Band gaps of crystals that contain indium: calculated values

For 16 crystals that contain indium, I calculated the band gaps with PBE in Quantum ESPRESSO 7.5. The results are in the table below. The mean atomic mass follows from the formula alone and was not calculated.

| crystal | structure | mean atomic mass (u) | band gap (eV) |
|---|---|---|---|
| InNi | CsCl type | 86.8 | 0.00 |
| GaIn5Sb5P | Cm | 107.0 | 0.00 |
| GaIn5N6 | Cm | 60.7 | 0.00 |
| InNi2Sb | Pmn2_1 | 88.5 | 0.00 |
| Ba3InCdSb4 | Cm | 125.1 | 0.00 |
| In3Au3Sb2 | Pmm2 | 147.4 | 0.00 |
| GaInSbP | Pm | 84.3 | 0.00 |
| AlIn3N4 | P3m1 | 53.4 | 0.18 |
| AlGa2In2N5 | C222 | 46.6 | 0.67 |
| ScInAg2O4 | P-3m1 | 54.9 | 0.80 |
| Y6GaInN8 | C2/m | 51.9 | 0.88 |
| Ga3In2P5 | Cm | 59.4 | 0.93 |
| YScInN3 | Pmmm | 48.5 | 1.03 |
| Al3In2As3P2 | Cm | 59.7 | 1.07 |
| Y2Sc4Al3GaIn2N12 | C2 | 37.8 | 1.65 |
| LaIn3B4O12 | R32 | 35.9 | 3.24 |

Taking separately the 5 crystals that contain antimony, I find a mean band gap of 0.00 eV, compared with 0.95 eV for the other crystals. Crystals with a larger band gap tend, on the whole, to have a lower mean atomic mass. This does not hold for Al3In2As3P2 and AlGa2In2N5. The band gap of Al3In2As3P2 is larger, at 1.07 eV against 0.67 eV, but its mean atomic mass is higher, at 59.7 u against 46.6 u.